## Table of minimum optical phonon frequencies for crystals that contain iron

Below are the minimum optical phonon frequencies of 13 crystals that contain iron. These were computed, not measured. We used MACE-MPA-0 as run in MACE. The mean atomic mass in the table followed directly from each formula.

```
crystal    structure  min. optical phonon at Γ (cm⁻¹)  mean atomic mass (u)
La2TiFeO6     P4/mmm                          -100.76                    48
CrFeB7C           Pm                           193.20                    20
FeIrP           Amm2                            73.65                    93
LaFe2As2      I4/mmm                            92.31                    80
Fe3Ni2Re3       Amm2                            88.09                   105
FePd2Rh      Heusler                           119.53                    93
Fe3Ni2          C2/m                           115.82                    57
Fe3Ni8Pt        Pmmm                            92.16                    69
Fe3NiP4           Cm                          -104.18                    44
Al2FeB6         C2/m                           -74.21                    19
Mg3FeF8         Cmmm                            95.23                    23
FeAg          P4/mmm                           130.79                    82
MnFe3Co2        Cmmm                           108.25                    57
```

No clear pattern connected minimum optical phonon frequency with mean atomic mass among these crystals. The minimum optical phonon frequency was highest for CrFeB7C (193.20 cm⁻¹) and lowest for Fe3NiP4 (-104.18 cm⁻¹).

Some frequencies in the table were negative. By convention, these marked imaginary modes. Such modes showed that this form of the structure was not stable.